**Calculated volume per atom, linear thermal expansion coefficient at 300 K, Poisson's ratio and elastic constant C12 of crystals of three elements**

The table below lists the volume per atom, linear thermal expansion coefficient at 300 K, Poisson's ratio and elastic constant C12 of 10 crystals of three elements, calculated with PET-OMAD-S in UPET.

| crystal | volume per atom (Å³) | linear thermal expansion at 300 K (×10⁻⁶/K) | Poisson's ratio | C12 (GPa) |
|---|---|---|---|---|
| LiGa2Ir (Heusler) | 13.6 | 13.9 | 0.3781 | 123 |
| NaNbO3 (R-3) | 12.9 | 14.1 | 0.2918 | 96 |
| Bi2SO2 (P-3m1) | 18.1 | 17.0 | 0.3235 | 80 |
| InAgO2 (P6_3/mmc) | 14.7 | 7.1 | 0.3843 | 72 |
| YCu2Pb (Heusler) | 18.4 | 20.5 | 0.3470 | 68 |
| Mg3ScB8 (P6/mmm) | 9.6 | 6.2 | 0.1698 | 67 |
| Li2GaAu (F-43m) | 14.4 | 21.7 | 0.3125 | 60 |
| LiInSi (half-Heusler) | 19.9 | 17.7 | 0.2286 | 32 |
| Ca3BiN (Pm-3m) | 22.7 | 15.4 | 0.1616 | 26 |
| RbScSe2 (R-3m) | 26.6 | 17.5 | 0.2524 | 23 |

Elastic constant C12 ranges from 23 GPa for RbScSe2 up to 123 GPa for LiGa2Ir. Volume per atom and elastic constant C12 tend to move in opposite directions here, with some exceptions. Against the tendency, Bi2SO2 shows a larger volume per atom than Mg3ScB8 (18.1 Å³ vs. 9.6 Å³), while its elastic constant C12 is higher (80 GPa vs. 67 GPa).